## Crystals that contain gallium, mean nearest-neighbour distance and band gap

The numbers in this table are calculated, not measured: mean nearest-neighbour distance and band gap for 10 crystals that contain gallium, from PBEsol runs in VASP. The column for mean atomic mass is just taken from the formula, no calculation involved. Calculations of this kind don't show whether all of these crystals can be made, and some exist only on paper.

| crystal | mean nearest-neighbour distance (Å) | band gap (eV) | mean atomic mass (u) |
|---|---|---|---|
| Al5GaP6 (Cm) | 2.3655 | 1.449 | 33 |
| Y2AlGaN4 (Cmmm) | 2.0968 | 0.588 | 41 |
| YSc2Ga4InN8 (I-4m2) | 2.0160 | 1.456 | 43 |
| ScGa2InN4 (P2/m) | 2.1531 | 0.763 | 44 |
| Y4AlGaN6 (R3) | 2.0453 | 1.972 | 45 |
| Ti2GaSi (P6_3/mmc) | 2.5260 | 0.000 | 48 |
| Ga2CuSbS2 (I-4m2) | 2.3716 | 0.000 | 65 |
| AlGaInSb3 (P3m1) | 2.6985 | 0.000 | 96 |
| AlGa3In2Sb6 (C222) | 2.8335 | 0.000 | 100 |
| Ga2In3Sb4As (R3m) | 2.6869 | 0.000 | 105 |

There is a general tendency for a larger band gap to come with a smaller mean nearest-neighbour distance. Compare Al5GaP6 with Y2AlGaN4: band gap is 1.449 eV and 0.588 eV, mean nearest-neighbour distance is 2.3655 Å and 2.0968 Å. So Al5GaP6 has the larger band gap but the larger mean nearest-neighbour distance. If we group the 4 crystals that contain antimony on their own, their band gap averages 0.000 eV. The others average 1.038 eV.